# Silicon vacancies: outward shift of the neighbours and maximum gap near the Fermi level

For 12 silicon vacancies, I calculated the outward shift of the neighbours and maximum gap near the Fermi level with PBE in Quantum ESPRESSO. The results are in the table below.

| crystal | crystal structure | defect | mean outward shift of neighbours (Å) | max. gap near the Fermi level (eV) |
|---|---|---|---|---|
| SiS2 | I-42d | Si vacancy, cell of 23 atoms | -0.53 | 1.98 |
| Si2GeO6 | C2 | Si vacancy, cell of 35 atoms | -0.27 | 2.44 |
| LaNbSi2O8 | I-4m2 | Si vacancy (site 2 of 2), cell of 35 atoms | -0.20 | 1.34 |
| SiGe | zinc blende | Si vacancy, cell of 31 atoms | -0.12 | 0.20 |
| SiO2 | P3_121 | Si vacancy, cell of 26 atoms | -0.08 | 4.08 |
| ZrHfSi2O8 | I-4m2 | Si vacancy (site 1 of 2), cell of 35 atoms | 0.07 | 3.71 |
| Si5GeN8 | Pm | Si vacancy (site 3 of 5), cell of 27 atoms | 0.11 | 3.01 |
| Si3Ge3N8 | Cc | Si vacancy (site 1 of 3), cell of 27 atoms | 0.16 | 2.21 |
| TiSiO4 | Cmmm | Si vacancy, cell of 23 atoms | 0.24 | 1.36 |
| SiC | P6_3mc | Si vacancy (site 2 of 3), cell of 47 atoms | 0.26 | 0.54 |
| Si3N4 | P31c | Si vacancy (site 1 of 2), cell of 27 atoms | 0.47 | 2.77 |
| Si14GeSn | P-42m | Si vacancy (site 3 of 5), cell of 31 atoms | 0.87 | 0.67 |

Of the crystals in the table, the Si vacancy in Si14GeSn has the largest outward shift of the neighbours, at 0.87 Å, and the Si vacancy in SiS2 has the smallest outward shift of the neighbours, at -0.53 Å. There is no evident connection between the outward shift of the neighbours and the maximum gap near the Fermi level among these crystals.